**Table of density, volume per atom and maximum atomic spin moment for crystals of space group R-3m**

The following 10 crystals of space group R-3m were calculated with rev-vdW-DF2, using VASP. For each crystal the table shows the density, volume per atom and maximum atomic spin moment.

| crystal | density (g/cm³) | volume per atom (Å³) | max. spin moment of an atom (μB) |
|---|---|---|---|
| O | 1.5 | 17.891 | 0.8 |
| Li2Mn3F8 | 3.2 | 13.197 | 4.5 |
| CoCl2 | 3.6 | 19.937 | 2.5 |
| NiCl2 | 3.7 | 19.476 | 1.4 |
| Li2Ni3F8 | 3.9 | 11.322 | 1.7 |
| MnBr2 | 4.5 | 26.506 | 4.4 |
| MnBi2S4 | 6.1 | 23.388 | 4.3 |
| CoI2 | 6.5 | 26.651 | 0.9 |
| MnBi2Se4 | 7.1 | 26.247 | 4.2 |
| CoBi2Se4 | 7.8 | 24.242 | 0.9 |

Crystals with a larger volume per atom mostly have a higher density as well, though this is a tendency and not a strict rule. The trend does not hold for O and Li2Ni3F8. The volume per atom is 17.891 Å³ for O and 11.322 Å³ for Li2Ni3F8, while the density is 1.5 g/cm³ and 3.9 g/cm³ respectively, so the density of O is lower. Density here is computed as the mean atomic mass in u divided by the volume per atom in Å³, and then multiplied by 1.6605 to express it in g/cm³. Looking at the volume per atom column, the largest value is 26.651 Å³ for CoI2 and the smallest is 11.322 Å³ for Li2Ni3F8.